Crystals of space group P3m1 compared by densities of states near the Fermi level

This table gives calculated densities of states near the Fermi level of 17 crystals of space group P3m1. The calculations were done with PBE in GPAW 26.7.0. The calculations start from structures that had already been relaxed with PBEsol. Mean atomic mass follows from the formula alone and is not a result of the calculations.

| crystal | DOS within 0.2 eV of the Fermi level (states/eV per atom) | mean atomic mass (u) |
|---|---|---|
| SrZn2SbAs | 0.034 | 83 |
| Li3Cu3AsP | 0.052 | 40 |
| Si2Ge3Sn3 | 0.065 | 79 |
| GaBSb2 | 0.092 | 81 |
| Al3NiCu | 0.199 | 41 |
| In4Sb3N | 0.208 | 105 |
| CdAu3Pb | 0.289 | 182 |
| TiNbSi2C4 | 0.316 | 31 |
| GePbC | 0.318 | 97 |
| TaWC | 0.326 | 126 |
| TaMo2CN2 | 0.328 | 69 |
| HfTi2CN2 | 0.356 | 52 |
| CoPtRuSi6 | 0.363 | 58 |
| HfTiMoN3 | 0.510 | 61 |
| TiCo3Cu4 | 0.663 | 60 |
| NbSi2SnC2 | 0.688 | 49 |
| Pt7Rh3 | 1.861 | 167 |

The highest density of states near the Fermi level belongs to Pt7Rh3 with 1.861 states/eV per atom, the lowest density of states near the Fermi level to SrZn2SbAs with 0.034 states/eV per atom. No consistent trend connects the mean atomic masses to the densities of states near the Fermi level in this set.